We used VASP with PBEsol to calculate the bulk modulus, Poisson's ratio, minimum direct gap and estimated Vickers hardness of 6 crystals of space group Pm. The table shows the values.

\begin{tabular}{lrrrr}
\hline
crystal & bulk modulus (GPa) & Poisson's ratio & minimum direct gap (eV) & estimated Vickers hardness (GPa) \\
\hline
Al5B3N8 & 241.63 & 0.26 & 3.789 & 20.35 \\
Al3InN4 & 182.25 & 0.28 & 2.073 & 14.52 \\
Al8SbAs7 & 69.23 & 0.28 & 1.173 & 5.49 \\
Al3InAs4 & 67.70 & 0.28 & 1.141 & 5.21 \\
Ga4AsP3 & 80.98 & 0.24 & 1.038 & 7.54 \\
Al2GaInSb4 & 50.24 & 0.28 & 0.188 & 3.96 \\
\hline
\end{tabular}

The minimum direct gap and the bulk modulus tend to rise together. The tendency does not hold for Al8SbAs7 and Ga4AsP3. Although the minimum direct gap of Al8SbAs7 is larger (1.173 eV against 1.038 eV), its bulk modulus is lower (69.23 GPa against 80.98 GPa). Al5B3N8 has the largest minimum direct gap, at 3.789 eV, and Al2GaInSb4 the smallest, at 0.188 eV.